**Table of band gaps for crystals that contain caesium**

Listed here are 10 crystals that contain caesium with their band gaps. These are calculated values, obtained with PW91 in PySCF 2.15.1, not measurements. The crystal structures were relaxed beforehand with PBEsol, a different method from the one used for the values here. Unlike the other columns, the mean atomic mass was not calculated but simply taken from the formula.

```
crystal       structure  mean atomic mass (u)  band gap (eV)
CsBC7              Amm2                    25          0.419
CsKH2F4            I422                    31          6.780
CsAgCl2          P4/mmm                    78          1.537
CsKAg4IBrCl4         Pm                    79          2.199
CsCl          rock salt                    84          5.046
Cs2Ag4IBrCl4         Pm                    87          2.197
Cs2CdSnBr5Cl       Amm2                    93          0.634
CsAuBr2Cl            Cm                   105          0.278
Cs3I2Br            Cmmm                   122          3.966
Cs2SnPbI6        P4/mmm                   135          0.610
```

For these crystals the mean atomic mass and the band gap appear unrelated, at least in any way that is clear from the table.